For 15 crystals of space group P-43m that contain tin I calculated the Debye temperature and volume per atom with PET-OMAD-S, using UPET, and collected the results in the table below.

| crystal | elastic Debye temperature (K) | volume per atom (Å³) |
|---|---|---|
| SiSn3C4 | 510 | 14.33 |
| Zr3HfNi4Sn4 | 356 | 18.56 |
| Si3Ge4Sn | 321 | 22.86 |
| ZrHf3Ni4Sn4 | 332 | 18.45 |
| LuSc3Au4Sn4 | 245 | 22.43 |
| Mg4SnN4 | 624 | 13.12 |
| Hf4Ni4Ge3Sn | 342 | 16.76 |
| Si5Sn3 | 312 | 24.98 |
| SiGe4Sn3 | 241 | 26.51 |
| Si4Ge3Sn | 371 | 22.56 |
| SiSn7 | 188 | 32.65 |
| HfTi3Ni4Sn4 | 373 | 17.26 |
| Cs4SnTe4 | 94 | 48.99 |
| Zr3TiNi4Sn4 | 375 | 18.23 |
| Si7Sn | 440 | 21.56 |

There is a general tendency for the Debye temperature to be lower when the volume per atom is larger, but it is a tendency, not a strict rule. Compare Si7Sn with Hf4Ni4Ge3Sn. Although Si7Sn has the larger volume per atom, 21.56 Å³ against 16.76 Å³, its Debye temperature of 440 K is higher than that of Hf4Ni4Ge3Sn, 342 K. Likewise, Si4Ge3Sn does not follow the pattern when compared with ZrHf3Ni4Sn4. Its volume per atom is larger, at 22.56 Å³ against 18.45 Å³, while its Debye temperature, at 371 K, is higher than that of ZrHf3Ni4Sn4, which is 332 K.